### The density of states near the Fermi level and work function of films that contain tungsten

In this example, GPAW 26.7.0 and PBE were used to calculate the density of states near the Fermi level and work function for 13 films that contain tungsten, and the results are collected in the table below.

| crystal | crystal structure | film | DOS within 0.2 eV of the Fermi level (states/eV per atom) | work function (eV) |
|---|---|---|---|---|
| WO2(100) | – | 10 Å, O at the surface | 0.335 | 5.9 |
| W2SeO3(100) | – | 10 Å, Se at the surface | 0.447 | 4.1 |
| W3Mo2N5(11-20) | – | 7 Å, Mo at the surface | 0.543 | 4.2 |
| WSiGe(110) | – | 9 Å, Ge at the surface | 0.617 | 4.4 |
| Ta4W2C3(10-10) | – | 8 Å, W at the surface | 0.641 | 4.0 |
| W3Si4Ge2(001) | – | 12 Å, Ge at the surface | 0.660 | 4.5 |
| Nb2W3(110) | – | 11 Å, Nb at the surface | 0.678 | 4.6 |
| HfWTe8(100) | P422 | 6.6 Å | 0.732 | 4.6 |
| VWMoSi6(100) | Fmm2 | 6.8 Å | 0.895 | 4.2 |
| CrW4(0001) | R-3m | 9.0 Å | 0.939 | 4.2 |
| Hf3WO8(100) | Cmmm | 3.4 Å | 0.974 | 6.3 |
| V3W2(110) | – | 11 Å, W at the surface | 1.093 | 5.0 |
| WMo6(001) | C2/m | 5.2 Å | 1.250 | 3.7 |

A quick scan shows that the work function ranges from 3.7 eV for WMo6(001) up to 6.3 eV for Hf3WO8(100). Comparing density of states near the Fermi level and work function in this table, no clear relation between the two appears.